The following table contains the calculated defect formation energy and outward shift of the neighbours for 10 tungsten vacancies. All values were obtained with PBEsol in VASP 6.6.1.

```
crystal,crystal structure,defect,defect formation energy (eV),mean outward shift of neighbours (Å)
ZrWN2,P-6m2,"W vacancy, cell of 31 atoms",-1.027,0.255
WMoN2,P3m1,"W vacancy (site 2 of 2), cell of 31 atoms",-0.808,-0.006
NiW,P4/mmm,"W vacancy, cell of 31 atoms",1.958,-0.035
WMoSi4,Cmmm,"W vacancy, cell of 35 atoms",3.462,-0.043
NbW4,I4/mmm,"W vacancy (next to 4 Nb and 4 W), cell of 24 atoms",3.685,-0.048
W3MoSi8,Cmmm,"W vacancy (site 1 of 2), cell of 23 atoms",3.707,-0.050
W4Si5Ge3,Pm,"W vacancy (site 4 of 4), cell of 23 atoms",2.300,-0.056
TiW,CsCl type,"W vacancy, cell of 31 atoms",1.925,-0.057
TiPd2WSi4,P4/mmm,"W vacancy, cell of 31 atoms",0.818,-0.061
W2As3,C2/m,"W vacancy (8-fold site), cell of 29 atoms",1.508,-0.088
```

Of the crystals in the table, the W vacancy in ZrWN2 had the largest outward shift of the neighbours (0.255 Å) and the W vacancy in W2As3 the smallest outward shift of the neighbours (-0.088 Å). The data gave no indication that the defect formation energy and the outward shift of the neighbours were related.

Each defect was neutral, and its energy was computed for atoms exchanged with the pure elements.